# Crystals that contain arsenic: band gaps

For 7 crystals that contain arsenic I calculated the band gaps with PBE, using FLEUR MaX-R8.1, and collected the results in the table below. The crystal structures were relaxed beforehand with LDA, not with the method used for these values. The mean atomic mass is listed for reference. It is fixed by the composition, not computed.

```json
[
  {"crystal": "SrAs2O6", "structure": "P-31m", "band gap (eV)": 3.828, "mean atomic mass (u)": 37.05},
  {"crystal": "Al2AsP", "structure": "Pmn2_1", "band gap (eV)": 1.348, "mean atomic mass (u)": 39.96},
  {"crystal": "TbAs", "structure": "rock salt", "band gap (eV)": 0.000, "mean atomic mass (u)": 116.93},
  {"crystal": "Cu3PtAs2", "structure": "P-4m2", "band gap (eV)": 0.000, "mean atomic mass (u)": 89.26},
  {"crystal": "GaInBiAs", "structure": "P3m1", "band gap (eV)": 0.000, "mean atomic mass (u)": 117.11},
  {"crystal": "NiAs2", "structure": "C2/c", "band gap (eV)": 0.304, "mean atomic mass (u)": 69.51},
  {"crystal": "Al2SbAs", "structure": "P3m1", "band gap (eV)": 0.542, "mean atomic mass (u)": 62.66}
]
```

Looking down the columns, crystals with a larger band gap usually show a lower mean atomic mass.